Crystals of two elements: band gap, formation energy, maximum zone-centre phonon frequency without LO shift and minimum optical phonon frequency

In this exercise we examine 6 crystals of two elements. The table reports their band gap, formation energy, maximum zone-centre phonon frequency without LO shift and minimum optical phonon frequency, each calculated with rev-vdW-DF2 as implemented in CP2K.

| crystal | structure | band gap (eV) | formation energy (eV/atom) | max. phonon at Γ, no LO shift (cm⁻¹) | min. optical phonon at Γ (cm⁻¹) |
|---|---|---|---|---|---|
| BaSe3 | C2/m | 0.0 | -1.04 | 163.9 | -149 |
| RuBi2 | Pnnm | 0.0 | 0.21 | 196.3 | 60 |
| TiS3 | P2_1/m | 0.3 | -1.24 | 539.0 | 68 |
| TaPt2 | I4/mmm | 0.0 | -0.78 | 180.9 | 110 |
| HfS3 | P2_1/m | 1.2 | -1.46 | 496.2 | 76 |
| Li3N | ReO3 type | 0.9 | -0.47 | 669.6 | 266 |

In most cases, the crystals whose band gap is larger are also those whose maximum zone-centre phonon frequency without LO shift is higher. The tendency does not hold in every case. Compare HfS3 and TiS3: the former has the larger band gap (1.2 eV against 0.3 eV), but its maximum zone-centre phonon frequency without LO shift is lower (496.2 cm⁻¹ against 539.0 cm⁻¹). The phonon frequencies in the table include negative values. These correspond to imaginary frequencies, so the structure cannot be regarded as stable in this form.